# Crystals of space group Immm: density, mean nearest-neighbour distance, formation energy and minimum direct gap

For 8 crystals of space group Immm, the table gives the density, mean nearest-neighbour distance, formation energy and minimum direct gap obtained from PBE calculations in GPAW.

```
crystal    density (g/cm³)  mean nearest-neighbour distance (Å)  formation energy (eV/atom)  minimum direct gap (eV)
TiSi2SnO8            4.943                                1.852                       -2.32                      1.9
SiGeSn2O8            6.054                                1.885                       -1.77                      1.2
Na4AgCl5             2.756                                2.821                       -1.57                      3.0
Na2NiO2              3.589                                2.077                       -1.18                      1.1
Pb5Se4S              7.839                                3.064                       -0.56                      0.4
Pb3Se2S              7.762                                3.043                       -0.55                      0.4
CdPb2Se3             7.605                                2.936                       -0.52                      1.0
Pb3TeSe2             7.925                                3.113                       -0.49                      0.4
```

Of all entries, Pb3TeSe2 shows the largest mean nearest-neighbour distance and TiSi2SnO8 the smallest, with 3.113 Å and 1.852 Å respectively. Taken over the whole table, a larger mean nearest-neighbour distance is mostly found together with a higher formation energy. With a formation energy of -0.52 eV/atom, CdPb2Se3 exceeds Pb5Se4S (-0.56 eV/atom) in this respect, yet the mean nearest-neighbour distance of CdPb2Se3, 2.936 Å, is smaller than that of Pb5Se4S, 3.064 Å.